Calculated formation energy and volume per atom of crystals of space group P6_3/mmc

Calculations with SevenNet-l3i5+D3(BJ) in SevenNet 0.13.0 gave the formation energy and volume per atom of the 11 crystals of space group P6_3/mmc shown below. The column of mean atomic mass derives from composition alone.

| crystal | formation energy (eV/atom) | volume per atom (Å³) | mean atomic mass (u) |
|---|---|---|---|
| Na2MgPb | −0.1313 | 27.60 | 69.37 |
| WS2 | −0.9661 | 17.52 | 82.65 |
| Rb3W2Cl9 | −1.4526 | 26.72 | 67.37 |
| Rb3Mo2Cl9 | −1.5294 | 27.24 | 54.81 |
| Rb3Cr2Cl9 | −1.6857 | 26.64 | 48.53 |
| Na2CO3 | −1.7904 | 12.17 | 17.66 |
| GaInO3 | −1.7999 | 11.79 | 46.51 |
| AlInO3 | −2.3516 | 11.08 | 37.96 |
| CuScO2 | −2.3814 | 12.70 | 35.12 |
| ScInO3 | −2.5560 | 13.03 | 41.55 |
| TiO2 | −2.9098 | 24.61 | 26.62 |

No crystal in the table exceeds the formation energy of Na2MgPb, which is −0.1313 eV/atom. None falls below that of TiO2, which is −2.9098 eV/atom. The formation energy and the mean atomic mass broadly increase together across the table. The trend does not hold for Na2CO3 against ScInO3. Although Na2CO3 has a higher formation energy, −1.7904 eV/atom compared with −2.5560 eV/atom, its mean atomic mass of 17.66 u is lower than the 41.55 u of ScInO3. In the series Rb3Cr2Cl9 −1.6857 eV/atom, Rb3Mo2Cl9 −1.5294 eV/atom, Rb3W2Cl9 −1.4526 eV/atom, only one element changes, moving down its group, and the formation energy increases each time.